For 10 crystals of two elements, the net spin moments per atom were calculated with WC, using PySCF 2.15.1, and are collected in the table. The calculations were performed on structures relaxed in advance with PBEsol. The mean atomic mass is not a calculated result. It follows directly from the chemical formula.

| crystal | mean atomic mass (u) | net moment per atom (μB) |
|---|---|---|
| GdIn (CsCl type) | 136 | 3.647 |
| GdN (WC type) | 86 | 3.506 |
| GdN (zinc blende) | 86 | 3.500 |
| FeCo (R-3m) | 57 | 2.074 |
| GdB6 (Pm-3m) | 32 | 1.016 |
| CoCu (WC type) | 61 | 0.836 |
| CoSi (CsCl type) | 44 | 0.318 |
| CeB6 (Pm-3m) | 29 | 0.194 |
| CePt (CsCl type) | 168 | 0.007 |
| MnTe (NiAs type) | 91 | 0.000 |

The net spin moment per atom is largest for GdIn and smallest for MnTe, with values of 3.647 μB and 0.000 μB respectively. In these data, the mean atomic mass gives no clear indication of the net spin moment per atom. A mean net spin moment per atom of 2.917 μB is found for the 4 crystals that contain gadolinium. For the others, the mean is 0.572 μB.